### Longitudinal speed of sound, minimum optical phonon frequency and elastic constant C12 across crystals of space group P4/nmm

This table gives calculated longitudinal speed of sound, minimum optical phonon frequency and elastic constant C12 for 12 crystals of space group P4/nmm. The calculations used PET-OMAD-S and were run in UPET.

```
crystal  longitudinal speed of sound (km/s)  min. optical phonon at Γ (cm⁻¹)  C12 (GPa)
NaLiTe                                  3.5                               68        7.8
KLiSe                                   3.9                               90       11.3
BaIn2                                   2.7                               46       13.9
NaZnAs                                  3.9                               74       17.9
LaAuSb2                                 3.4                               33       52.0
YCuAs2                                  4.6                               48       62.9
ZrSiS                                   6.9                              130       93.5
V2Pd                                    5.5                               91      159.8
HfTaN                                   4.3                               66      188.7
HfTaC2                                  6.0                              102      221.8
TaNbC2                                  6.6                              102      262.9
TaRuN                                   6.0                               62      274.3
```

Ordering the crystals by rising minimum optical phonon frequency puts them roughly in order of rising longitudinal speed of sound too. KLiSe and TaRuN are an exception. KLiSe has a higher minimum optical phonon frequency than TaRuN (90 cm⁻¹ and 62 cm⁻¹), but a lower longitudinal speed of sound (3.9 km/s and 6.0 km/s). Likewise, NaLiTe has a higher minimum optical phonon frequency than YCuAs2, at 68 cm⁻¹ against 48 cm⁻¹, and still a lower longitudinal speed of sound, at 3.5 km/s against 4.6 km/s. The minimum optical phonon frequency is highest for ZrSiS (130 cm⁻¹) and lowest for LaAuSb2 (33 cm⁻¹).